## Calculated bulk moduli of crystals of space group R3

The following table holds calculated values of the bulk moduli for 15 crystals of space group R3. The calculations were done with MACE-MPA-0 in MACE. The mean atomic mass is listed for reference. It follows from the formula and is not a result of the calculations.

```
crystal	mean atomic mass (u)	bulk modulus (GPa)
Pd4Te7Se	116	57
La2LuInO6	66	121
La5ScO9	59	83
LaScAlBiO6	52	135
LiNbAgBiO6	51	96
VIn3O6	49	160
Y3InO6	48	140
NiSbO3	46	150
MgZn4CdO6	41	114
Zn2SiSnO6	37	203
Li2BiPO6	35	61
Al3Ga4InO12	33	201
LuAl6GaO12	30	209
Mg2TiGeO6	27	158
Al3FeO6	23	206
```

Of all crystals listed, LuAl6GaO12 has the highest bulk modulus, at 209 GPa, and Pd4Te7Se the lowest, at 57 GPa. Where the bulk modulus is higher, the mean atomic mass is mostly lower. Against this tendency, LaScAlBiO6 has a higher bulk modulus than Li2BiPO6 (135 GPa against 61 GPa) and still a higher mean atomic mass (52 u against 35 u). A mean bulk modulus of 188 GPa is found for the 4 crystals that contain aluminium, compared with 122 GPa for the rest.